**Table of maximum gap near the Fermi level, defect formation energy and maximum atomic spin moment across point defects in crystals that contain cadmium**

Using PBEsol in Quantum ESPRESSO, we computed the maximum gap near the Fermi level, defect formation energy and maximum atomic spin moment of 11 point defects in crystals that contain cadmium. The table summarizes what came out.

| crystal | crystal structure | defect | max. gap near the Fermi level (eV) | defect formation energy (eV) | max. spin moment of an atom (μB) |
|---|---|---|---|---|---|
| AlInCdO4 | R3m | In vacancy, cell of 27 atoms | 1.20 | 8.5 | 0.354 |
| Sr5CdO6 | Pmmm | Sr vacancy (site 1 of 3), cell of 23 atoms | 2.29 | 8.2 | 0.286 |
| MgCdSn2O6 | R3 | Cd vacancy, cell of 39 atoms | 1.87 | 5.7 | 0.255 |
| Mg3CdO4 | Pm | Cd vacancy, cell of 31 atoms | 1.89 | 5.1 | 0.337 |
| MgZnCdO3 | Cm | Cd vacancy (site 1 of 2), cell of 35 atoms | 0.94 | 5.0 | 0.271 |
| MgZnCd2O4 | Pm | Cd vacancy (site 2 of 2), cell of 31 atoms | 0.74 | 4.8 | 0.246 |
| Mg2ZnCdO4 | R-3m | Cd vacancy, cell of 31 atoms | 2.10 | 4.0 | 0.159 |
| CdHgPI | Pmm2 | Hg vacancy, cell of 31 atoms | 0.48 | 2.2 | 0.364 |
| MnCdS2 | R3m | Cd vacancy, cell of 27 atoms | 0.30 | 2.0 | 3.948 |
| ZnCdC4S4N4 | I-4 | N-on-S antisite, cell of 28 atoms | 2.98 | 1.9 | 0.212 |
| MnCdSe2 | C2/m | Mn-on-Cd antisite, cell of 32 atoms | 0.23 | 0.3 | 4.163 |

The largest maximum atomic spin moment in the table belongs to the Mn-on-Cd antisite in MnCdSe2, and the smallest maximum atomic spin moment belongs to the Cd vacancy in Mg2ZnCdO4. In most rows, a larger maximum atomic spin moment is paired with a smaller maximum gap near the Fermi level. Treat this as a tendency, not a rule. When the Cd vacancy in Mg3CdO4 and the Cd vacancy in MgZnCd2O4 are compared, the tendency is reversed: the Cd vacancy in Mg3CdO4 has the larger maximum atomic spin moment, 0.337 μB against 0.246 μB, yet its maximum gap near the Fermi level is larger, 1.89 eV against 0.74 eV. A second exception is the Sr vacancy in Sr5CdO6, which has a larger maximum atomic spin moment than the Cd vacancy in MgCdSn2O6 (0.286 μB against 0.255 μB), yet its maximum gap near the Fermi level is larger than that of the Cd vacancy in MgCdSn2O6 (2.29 eV against 1.87 eV). Averaged over the 7 crystals that contain oxygen, the maximum atomic spin moment is 0.273 μB, compared with 2.172 μB for the remaining crystals.

The pure elements serve as the source and sink for exchanged atoms, and all defects are neutral.